**Band gap, effective hole mass and elastic constant C33 of crystals that contain nitrogen**

For 11 crystals that contain nitrogen, the table gives band gap, effective hole mass and elastic constant C33 as calculated with LDA in Quantum ESPRESSO.

| crystal | structure | band gap (eV) | hole mass (mₑ) | C33 (GPa) |
|---|---|---|---|---|
| B2PN | P-4m2 | 0.354 | 0.25 | 525.03 |
| Y2Al3GaN6 | P3m1 | 0.522 | 0.56 | 488.22 |
| InB2N3 | P3m1 | 0.546 | 0.57 | 721.04 |
| YScGaN3 | P3m1 | 0.674 | 0.68 | 394.49 |
| InBN2 | P-4m2 | 0.909 | 0.33 | 455.19 |
| Sc2Al3GaN6 | P3m1 | 0.950 | 0.70 | 553.50 |
| ScInN2 | P-4m2 | 1.323 | 1.07 | 175.16 |
| GaN | wurtzite | 2.121 | 0.48 | 404.46 |
| MgGeN2 | I-42d | 2.826 | 0.57 | 188.57 |
| KLi2BN2 | I4/mmm | 3.519 | 1.20 | 110.58 |
| BN | R3m | 3.924 | 0.89 | 30.14 |

As a rule, a larger band gap goes with a lower elastic constant C33 in this table. Against the trend, the elastic constant C33 of InB2N3 (721.04 GPa) is higher than that of B2PN (525.03 GPa), even though the band gap of InB2N3 is larger, 0.546 eV against 0.354 eV.